Data: volume per atom and formation energy of 8 crystals of four elements, each value calculated in CP2K 2026.2 with PBE.

```
crystal             volume per atom (Å³)  formation energy (eV/atom)
HfCd2SiO6 (Cm)                     11.43                       -2.09
HfTiCO (P4/mmm)                    11.00                       -1.71
BaSn2PbO6 (I-42m)                  14.73                       -1.65
CsGaRe2O6 (P4/mmm)                 13.70                       -1.26
Ta2V2SiC3 (R3m)                    11.55                       -0.53
CaZn2AsP (P2/m)                    22.46                       -0.41
W2Mo2Si5Ge3 (Amm2)                 14.35                       -0.20
TiSi2Ge4Sn (P-42m)                 24.74                        0.21
```

Crystals with a larger volume per atom mostly have a higher formation energy as well. Compare BaSn2PbO6 with Ta2V2SiC3: the volume per atom is 14.73 Å³ and 11.55 Å³, so BaSn2PbO6 has the larger volume per atom. The formation energy of BaSn2PbO6 (-1.65 eV/atom) is nevertheless lower than that of Ta2V2SiC3 (-0.53 eV/atom).

For the 4 crystals that contain oxygen, the volume per atom averages 12.71 Å³, compared with 18.27 Å³ for all others. Compare HfCd2SiO6 and Ta2V2SiC3: volume per atom 11.43 Å³ and 11.55 Å³, formation energy -2.09 eV/atom and -0.53 eV/atom. The first pair is close, the second is not. In the table, TiSi2Ge4Sn has the largest volume per atom, at 24.74 Å³, and HfTiCO has the smallest volume per atom, at 11.00 Å³. These results do not establish that each crystal can be made. Some of the structures exist only on paper.